Here we look at 10 point defects in crystals that contain lithium. Their maximum atomic spin moment and distance to the site's neighbours were calculated with PBEsol, using the unnamed plane-wave code, and are collected in the table.

```
crystal    crystal structure                                                               defect  max. spin moment of an atom (μB)  mean distance to neighbours (Å)
LiCl                    Immm  Cd-doped, +1.5% biaxial strain in the (110) plane, cell of 54 atoms                             0.311                             2.78
LiMnPd2              Heusler                                           Sn-doped, cell of 32 atoms                             3.797                             2.68
LiCo2               P6_3/mmc                                           Pd-doped, cell of 36 atoms                             1.642                             2.46
Li3AsO4               Pmn2_1                                           Cl-doped, cell of 32 atoms                             0.142                             2.32
LiF                rock salt                                           Pd-doped, cell of 54 atoms                             0.746                             2.26
Li2TaNbO6                 R3                                           Sn-doped, cell of 40 atoms                             0.125                             2.06
Li2MnN2                P-3m1                                                              6.25% C                             2.458                             1.99
LiGe2N3               Cmc2_1                                           Al-doped, cell of 36 atoms                             0.366                             1.87
LiVMnO4                 Cmcm                                                              4.17% N                             3.789                             1.78
Li2PNO2               Cmc2_1                                                                25% C                             0.345                             1.73
```

The maximum atomic spin moment does not follow the distance to the site's neighbours in any clear way for these crystals. Averaged over the 3 crystals that contain manganese, the maximum atomic spin moment is 3.348 μB, against 0.525 μB for the remaining crystals.